## Computed effective hole mass and minimum direct gap of selected crystals of four elements

This table reports calculated effective hole mass and minimum direct gap for 12 crystals of four elements. The calculations used optB88-vdW in SIESTA. Geometries were taken from a prior relaxation with rev-vdW-DF2. Mean atomic masses were determined from the formulas and are not computed results.

| crystal | hole mass (mₑ) | mean atomic mass (u) | minimum direct gap (eV) |
|---|---|---|---|
| Al2GaBN4 (Pmm2) | 2.215 | 23.82 | 2.472 |
| SnPbCl2O2 (Pc) | 1.842 | 71.47 | 2.358 |
| YGa2BN4 (P3m1) | 1.570 | 36.90 | 1.709 |
| WMo3Te2Se6 (P3m1) | 1.219 | 100.06 | 0.966 |
| MgCdSn2O4 (P4mm) | 1.151 | 54.77 | 1.065 |
| ScGe2SbS5 (P3m1) | 0.957 | 52.48 | 0.877 |
| AlGa2BN4 (P3m1) | 0.856 | 29.16 | 2.688 |
| ScGa2BN4 (P3m1) | 0.707 | 31.41 | 2.313 |
| Sc3BiTe4Se2 (R3m) | 0.693 | 101.22 | 0.689 |
| Ga2InBN4 (P3m1) | 0.585 | 40.14 | 0.972 |
| BiSbTe2S (Cm) | 0.255 | 123.60 | 0.587 |
| Ge2Sn2TeSe3 (Pm) | 0.225 | 93.40 | 0.678 |

For the majority of entries, a higher mean atomic mass is accompanied by a smaller minimum direct gap. Comparing SnPbCl2O2 with Ga2InBN4 gives a counterexample. The mean atomic mass of SnPbCl2O2 (71.47 u) exceeds that of Ga2InBN4 (40.14 u), while the minimum direct gap of SnPbCl2O2 (2.358 eV) is larger than that of Ga2InBN4 (0.972 eV). Among the entries, the largest minimum direct gap belongs to AlGa2BN4, at 2.688 eV, and the smallest to BiSbTe2S, at 0.587 eV. Not all of these crystals are necessarily accessible. Calculations of this kind do not decide the question, and some crystals exist only on paper.